## Films that contain oxygen: calculated ionisation energy, electron affinity and band gap

This table holds the ionisation energy, electron affinity and band gap that I calculated for 11 films that contain oxygen. The calculations were done with PBE0@PBE in GPAW 26.7.0. The geometries had been relaxed with PBE before I ran these calculations.

```
crystal           crystal structure    film  ionisation energy (eV)  electron affinity (eV)  band gap (eV)
CaO(110)                  rock salt  10.2 Å                    5.30                   0.958           4.34
SiO2(100)                    rutile   8.5 Å                   10.43                   3.163           7.27
YClO(100)                    P4/nmm   3.9 Å                    8.81                   1.534           7.28
KLaPdO3(100)                   C2/m  13.0 Å                    4.60                   1.780           2.82
AlNO4(100)                      I-4   6.9 Å                    8.74                   3.592           5.15
NbBO4(110)                 I4_1/amd   6.7 Å                    9.46                   4.064           5.40
LaLuO3(11-20)                  P3m1   3.8 Å                    6.21                   1.027           5.18
Li2NbBiO6(11-20)                R-3  10.5 Å                    8.78                   5.945           2.84
HfSnO4(010)                  P2_1/m   5.2 Å                    7.79                   3.918           3.87
Na4ZrCO6(100)                    C2   4.7 Å                    5.78                   1.146           4.64
TaNbO5(010)                      Cm   5.8 Å                    7.83                   2.674           5.16
```

As a rule, the band gap is larger where the ionisation energy is higher, though not in every case. Li2NbBiO6(11-20) and LaLuO3(11-20) are an exception. Li2NbBiO6(11-20) has the higher ionisation energy (8.78 eV against 6.21 eV). Yet its band gap is smaller, at 2.84 eV against 5.18 eV. A pair with similar ionisation energy but distinct band gap is AlNO4(100) (8.74 eV, 5.15 eV) and Li2NbBiO6(11-20) (8.78 eV, 2.84 eV).